Below are 16 cadmium vacancies in crystals that contain sulfur. For each one, unnamed-code calculations at the PBEsol level give the maximum shift of a host atom and defect formation energy shown.

| crystal | crystal structure | defect | max. shift of a host atom (Å) | defect formation energy (eV) |
|---|---|---|---|---|
| MgCd5S6 | P3m1 | Cd vacancy (site 3 of 5), cell of 47 atoms | 0.11 | 4.15 |
| ZnCd3S4 | P-43m | Cd vacancy, cell of 31 atoms | 0.16 | 3.94 |
| Cd6Se5S | R3 | Cd vacancy (site 4 of 4), cell of 23 atoms | 0.17 | 3.50 |
| MgZn2CdS4 | P3m1 | Cd vacancy, +1.5% biaxial strain in the (0001) plane, cell of 31 atoms | 0.17 | 3.87 |
| ZnCd6Se3S4 | R3m | Cd vacancy (site 4 of 6), cell of 41 atoms | 0.17 | 3.86 |
| Zn2Cd3TeS4 | I-4m2 | Cd vacancy (next to 4 S), cell of 29 atoms | 0.18 | 3.49 |
| Cd2SeS | P4/mmm | Cd vacancy (next to 2 S and 4 Se), cell of 31 atoms | 0.19 | 2.11 |
| Cd5TeSe2S2 | I-4m2 | Cd vacancy (next to 4 S), cell of 29 atoms | 0.19 | 3.72 |
| Zn3Cd4SeS6 | R3m | Cd vacancy (site 1 of 4), cell of 41 atoms | 0.23 | 3.70 |
| Zn2Cd5Se6S | R3m | Cd vacancy (site 5 of 5), cell of 41 atoms | 0.29 | 3.15 |
| Cd3SeS2 | Cm | Cd vacancy (site 5 of 6), cell of 35 atoms | 0.29 | 3.75 |
| Zn3Cd2Se4S | R3m | Cd vacancy (next to 4 Se), cell of 29 atoms | 0.33 | 2.85 |
| ZnCd5Te5S | P3m1 | Cd vacancy (site 3 of 5), cell of 35 atoms | 0.34 | 2.45 |
| Zn5Cd5Te8S2 | Cm | Cd vacancy (site 4 of 5), cell of 39 atoms | 0.34 | 2.05 |
| ZnCd3Te2S2 | Cmm2 | Cd vacancy (site 1 of 2), cell of 31 atoms | 0.70 | 2.33 |
| MgCdSeS | Pmm2 | Cd vacancy, cell of 31 atoms | 0.88 | 3.72 |

You can see a tendency for the defect formation energy to be lower where the maximum shift of a host atom is larger. The tendency breaks for the Cd vacancy in MgCdSeS and the Cd vacancy in Cd2SeS. With 0.88 Å against 0.19 Å, the maximum shift of a host atom of the Cd vacancy in MgCdSeS is larger, yet its defect formation energy (3.72 eV) is higher than that of the Cd vacancy in Cd2SeS (2.11 eV).

Compare the Cd vacancy in Cd3SeS2 and the Cd vacancy in Zn2Cd3TeS4 as well. Of the two, the Cd vacancy in Cd3SeS2 shows the larger maximum shift of a host atom, 0.29 Å against 0.18 Å, and still its defect formation energy of 3.75 eV is higher than the 3.49 eV of the Cd vacancy in Zn2Cd3TeS4. The Cd vacancy in MgCdSeS has the largest maximum shift of a host atom in the table, 0.88 Å, and the Cd vacancy in MgCd5S6 has the smallest, 0.11 Å.